### Results for crystals that contain vanadium: density of states near the Fermi level and degree of spin polarisation near the Fermi level

Calculated values of density of states near the Fermi level and degree of spin polarisation near the Fermi level follow for 11 crystals that contain vanadium. Method: PBE. Program: CP2K. All geometries come from a prior relaxation with PBEsol. Mean atomic mass comes from the chemical formula, not from the calculations.

```
crystal,mean atomic mass (u),DOS within 0.2 eV of the Fermi level (states/eV per atom),degree of spin polarisation (%)
HfVO4 (R-3m),48.90,0.465,100.00
VO2 (rutile),27.65,0.461,97.41
Sr2ZrVO6 (P4/mmm),41.34,0.287,91.80
TaVO4 (Cmmm),49.31,0.496,91.39
TaVO4 (I-4m2),49.31,0.381,89.78
V2NiIrSi2 (R3m),68.16,0.765,87.57
VSbO4 (I-4m2),39.45,0.309,68.93
Mg2VFeO6 (P4/mmm),25.14,0.266,52.87
V2InCuO6 (P4/mmm),37.62,0.364,1.47
VMoSi (half-Heusler),58.33,0.682,1.00
VMnAs (P4/nmm),60.27,0.932,0.24
```

The degree of spin polarisation near the Fermi level ranges from 0.24 % for VMnAs to 100.00 % for HfVO4. There is no clear trend between the degree of spin polarisation near the Fermi level and the mean atomic mass here.